The table lists the substitution energy and distance to the site's neighbours of 10 arsenic-doped crystals, as calculated with PBEsol in the unnamed plane-wave code.

| crystal | crystal structure | defect | substitution energy (eV) | mean distance to neighbours (Å) |
|---|---|---|---|---|
| Zr3Ti3SiGe2 | P-62m | As-doped, cell of 54 atoms | -0.92 | 2.777 |
| Pt2SiGe | Pmc2_1 | As-doped, cell of 32 atoms | 0.80 | 2.680 |
| ScPd6Sb | P4/mmm | As-doped, cell of 32 atoms | 0.93 | 2.782 |
| PtSi | Pnma | As-doped, cell of 32 atoms | 1.30 | 2.681 |
| CuInS2 | P-4m2 | As-doped, cell of 32 atoms | 1.38 | 2.443 |
| Cd3Te2Se | C2 | As-doped, cell of 24 atoms | 1.54 | 2.609 |
| TiSiC2 | P3m1 | As-doped, cell of 48 atoms | 1.94 | 2.299 |
| ZnO | wurtzite | As-doped, cell of 48 atoms | 2.82 | 2.047 |
| ZnS | P6_3mc | As-doped, cell of 32 atoms | 3.76 | 2.540 |
| Ta3NbO10 | Amm2 | As-doped, cell of 28 atoms | 5.89 | 2.611 |

At the top of the range in distance to the site's neighbours stands As-doped ScPd6Sb with 2.782 Å. At the bottom stands As-doped ZnO with 2.047 Å. Crystals with a higher substitution energy mostly have a smaller distance to the site's neighbours. One exception is given by As-doped Ta3NbO10 and As-doped CuInS2, with values of substitution energy of 5.89 eV and 1.38 eV and values of distance to the site's neighbours of 2.611 Å and 2.443 Å. Here the crystal with the higher substitution energy, As-doped Ta3NbO10, has the larger distance to the site's neighbours. Against the tendency as well, a distance to the site's neighbours of 2.540 Å is computed for As-doped ZnS, which is larger than the 2.299 Å of As-doped TiSiC2, although the substitution energy of As-doped ZnS (3.76 eV) is higher than that of As-doped TiSiC2 (1.94 eV).